GPAW 26.7.0 was used to calculate the minimum direct gaps of 12 crystals of space group P3m1 that contain sulfur with LDA, and the results were entered in the table. Structural relaxation had been carried out earlier with a different method, rVV10. Mean atomic masses were taken from the composition given by each formula and were not part of the calculated results.

\begin{tabular}{lrr}
\hline
crystal & minimum direct gap (eV) & mean atomic mass (u) \\
\hline
GeBi2Sb2S7 & 0.388 & 79.9 \\
GeBi3SbS7 & 0.415 & 87.1 \\
WMoTe3S & 0.641 & 115.8 \\
ScGe2SbS5 & 0.841 & 52.5 \\
ZrSnSeS3 & 0.977 & 64.2 \\
WMoSeS3 & 0.977 & 75.8 \\
HfSnSeS3 & 1.074 & 78.7 \\
Y3GeSbS7 & 1.108 & 57.1 \\
Mo2SeS3 & 1.136 & 61.2 \\
WMoTe2S2 & 1.148 & 99.9 \\
Sc3GeSbS7 & 1.227 & 46.1 \\
W2SeS3 & 1.270 & 90.5 \\
\hline
\end{tabular}

No crystal in the table exceeded W2SeS3 in minimum direct gap, which came to 1.270 eV, and none fell below GeBi2Sb2S7, at 0.388 eV. No clear relation between the mean atomic mass and the minimum direct gap appeared in this table. The mean atomic mass was almost equal for GeBi2Sb2S7 (79.9 u) and HfSnSeS3 (78.7 u), whereas the minimum direct gap was distinctly different (0.388 eV and 1.074 eV). Taken separately, the 5 crystals that contain selenium averaged 1.087 eV in minimum direct gap, while the others averaged 0.824 eV.